**Calculated volume per atom and maximum atomic spin moment of crystals that contain silicon**

The table collects the calculated volume per atom and maximum atomic spin moment of 9 crystals that contain silicon, obtained with PBE+U as implemented in VASP.

| crystal | structure | volume per atom (Å³) | max. spin moment of an atom (μB) |
|---|---|---|---|
| SrMnSi3O9 | P-6c2 | 12.9 | 3.0 |
| MnAg2SiO5 | P4/nmm | 12.7 | 3.9 |
| K2Mn2Si2O7 | P-31m | 12.6 | 4.6 |
| Na2MnSi2O6 | Fdd2 | 13.8 | 4.6 |
| CaGd2Au7Si4 | Pnnm | 19.4 | 6.9 |
| Gd2Lu3Si3 | P6_3/mcm | 24.0 | 7.0 |
| Li3Cr3SiO8 | P2 | 9.5 | 2.9 |
| Gd4Rh4Si3 | C2/c | 19.4 | 6.9 |
| Eu2Si5N8 | Pmn2_1 | 12.4 | 6.7 |

The largest maximum atomic spin moment in the table is found for Gd2Lu3Si3 (7.0 μB), and the smallest maximum atomic spin moment for Li3Cr3SiO8 (2.9 μB). Crystals with a larger volume per atom tend to have a larger maximum atomic spin moment as well. Counter to the trend, SrMnSi3O9 shows a maximum atomic spin moment of 3.0 μB, which is smaller than the 6.7 μB found for Eu2Si5N8, even though SrMnSi3O9 has the larger volume per atom (12.9 Å³ against 12.4 Å³).